For 8 cadmium vacancies, the outward shift of the neighbours and maximum shift of a host atom were calculated with bond-order using LAMMPS and are given below.

```
crystal    crystal structure                                                defect  mean outward shift of neighbours (Å)  max. shift of a host atom (Å)
Cd2TeSe                  R3m  Cd vacancy (next to 1 Se and 3 Te), cell of 27 atoms                                 -0.35                          0.380
ZnCdTe2                I-42d                          Cd vacancy, cell of 31 atoms                                  0.05                          0.070
CdSe                wurtzite                          Cd vacancy, cell of 35 atoms                                  0.04                          0.042
CdTe             zinc blende                          Cd vacancy, cell of 31 atoms                                  0.06                          0.061
Cd8Te3Se5                 Cm            Cd vacancy (site 7 of 8), cell of 31 atoms                                  0.08                          0.114
Zn2CdTe3                P3m1                          Cd vacancy, cell of 23 atoms                                 -0.12                          0.205
Cd3Te2Se                  Pm            Cd vacancy (site 6 of 6), cell of 23 atoms                                  0.09                          0.141
Cd3TeSe2                P3m1            Cd vacancy (site 6 of 6), cell of 35 atoms                                  0.12                          0.136
```

Among these crystals, the outward shift of the neighbours of the Cd vacancy in Cd3TeSe2 is largest, at 0.12 Å. That of the Cd vacancy in Cd2TeSe is smallest, at -0.35 Å. No consistent trend connects the maximum shift of a host atom with the outward shift of the neighbours here.